# Worked example: net spin moments per atom of crystals that contain titanium

For this exercise we take 10 crystals that contain titanium and tabulate their net spin moments per atom, values that were calculated with LDA using SIESTA. We start from structures that had already been relaxed with PBE. Only the mean atomic mass does not stem from the calculations, since the formula already determines it.

| crystal | structure | net moment per atom (μB) | mean atomic mass (u) |
|---|---|---|---|
| TiCo2Sn | Heusler | 0.4 | 71.1 |
| TiWCN | P3m1 | 0.0 | 64.4 |
| TiBrCl | P4/nmm | 0.7 | 54.4 |
| TiCo6Si3Ge3 | P3m1 | 0.0 | 54.1 |
| TiTaO4 | Cmmm | 0.0 | 48.8 |
| ZrTiCrN3 | P3m1 | 0.3 | 38.9 |
| TiV2WO8 | Pm | 0.3 | 38.5 |
| TiVO4 | P2_1/c | 0.2 | 27.1 |
| Ti3VO8 | Cm | 0.1 | 26.9 |
| LiTiC2O6 | R32 | 0.1 | 17.5 |

If we compare the mean atomic mass with the net spin moment per atom, no clear pattern emerges from these crystals. Although the mean atomic mass of TiBrCl (54.4 u) is close to that of TiCo6Si3Ge3 (54.1 u), the two crystals differ clearly in net spin moment per atom, with 0.7 μB and 0.0 μB.